For 10 crystals of three elements, the table gives the formation energy and volume per atom, as calculated with PBEsol+D3(BJ) in SIESTA 5.4.2.

| crystal | structure | formation energy (eV/atom) | volume per atom (Å³) |
|---|---|---|---|
| In3P2N | P3m1 | -0.01 | 21.766 |
| Al5Sb2As3 | Cm | -0.22 | 24.951 |
| GaInTe2 | R3m | -0.23 | 30.810 |
| Zn2AsBr | R3m | -0.23 | 23.825 |
| Cu3AsS4 | Pmn2_1 | -0.28 | 17.410 |
| KClO3 | P2_1/m | -0.86 | 15.979 |
| CaSi6N8 | Imm2 | -1.42 | 11.480 |
| MgGeO3 | R-3c | -2.15 | 10.644 |
| Ca3As2O8 | R-3m | -2.32 | 12.245 |
| Sr2In2O5 | Ima2 | -2.34 | 15.350 |

The volume per atom tends to be larger where the formation energy is higher. Counterexample: In3P2N and GaInTe2. Formation energy: -0.01 eV/atom and -0.23 eV/atom. Volume per atom: 21.766 Å³ and 30.810 Å³. So In3P2N has the higher formation energy and yet the smaller volume per atom. The 4 crystals that contain oxygen have a mean formation energy of -1.92 eV/atom, the others one of -0.40 eV/atom.